Calculated with PET-OMAD-S+D3(BJ) in UPET: lattice parameter a and density for 10 crystals of space group P4/nmm.

```
crystal	a (Å)	density (g/cm³)
BaIF	4.5639	5.87
BaBrF	4.4207	5.50
BaClF	4.3037	4.84
LaOF	4.0259	5.88
Na2BrCl	4.0128	2.94
LaIO	4.0047	6.43
Bi2S2O	3.9000	7.99
CaClF	3.8093	3.25
ZrSiTe	3.7080	7.00
LiHO	3.4671	1.63
```

In this set, lattice parameter a does not follow density in any clear way.